Worked example with films with (100) faces that contain sulfur: minimum direct gap, ionisation energy and surface energy

The table below lists the minimum direct gap, ionisation energy and surface energy of 16 films with (100) faces that contain sulfur, all calculated with r2SCAN in the unnamed code.

| crystal | crystal structure | film | minimum direct gap (eV) | ionisation energy (eV) | surface energy (J/m²) |
|---|---|---|---|---|---|
| PbSbS2Br(100) | C2/m | 13.7 Å | 1.2 | 5.554 | 0.14 |
| LaHS(100) | P4/nmm | 4.1 Å | 3.2 | 5.584 | 0.82 |
| Mg2ZnSe2S(100) | Cmc2_1 | 6.2 Å | 3.1 | 6.024 | 0.58 |
| Ba2SrS3(100) | Immm | 11.0 Å | 2.1 | 3.916 | 0.80 |
| Cd3Hg2SeS4(100) | I-4m2 | 8.3 Å | 1.3 | 5.838 | 0.34 |
| Ag2GeTeS2(100) | Imm2 | 8.3 Å | 1.3 | 5.649 | 0.28 |
| Cd3SeS2(100) | Imm2 | 10.4 Å | 1.9 | 6.116 | 0.43 |
| MgZn4S5(100) | Imm2 | 7.6 Å | 3.2 | 6.399 | 0.56 |
| Lu4S5O(100) | C2 | 19.6 Å | 3.0 | 5.817 | 0.71 |
| HgSO4(100) | Pmn2_1 | 16.4 Å | 2.4 | 7.844 | 0.39 |
| AgSbS(100) | Pnma | 12.3 Å | 0.9 | 4.846 | 0.27 |
| Cu2GeS3(100) | Imm2 | 7.5 Å | 0.3 | 5.298 | 0.40 |
| BaLi2GeS4(100) | I-42m | 13.4 Å | 2.6 | 6.351 | 0.49 |
| MgCdHg3S5(100) | Imm2 | 8.3 Å | 1.4 | 6.003 | 0.35 |
| InAgS2(100) | Pna2_1 | 10.5 Å | 1.2 | 5.925 | 0.44 |
| SrCu2SiS4(100) | I-42m | 15.3 Å | 1.7 | 4.884 | 0.43 |

Next, compare minimum direct gap and surface energy. In this table, a larger minimum direct gap usually goes along with a higher surface energy. Looking closely, Ag2GeTeS2(100) and Cu2GeS3(100) do not fit the pattern. The minimum direct gap is 1.3 eV for Ag2GeTeS2(100) and 0.3 eV for Cu2GeS3(100), while the surface energy is 0.28 J/m² for Ag2GeTeS2(100) and 0.40 J/m² for Cu2GeS3(100), so the surface energy of Ag2GeTeS2(100) is lower. For a further exception, take HgSO4(100) and InAgS2(100). You would expect HgSO4(100), with the larger minimum direct gap of 2.4 eV against 1.2 eV, to follow the trend. Its surface energy, however, is lower: 0.39 J/m² for HgSO4(100) compared with 0.44 J/m² for InAgS2(100). Here is another way to group the data. Taking only the 3 crystals that contain silver, the mean minimum direct gap is 1.1 eV. All the others give 2.1 eV.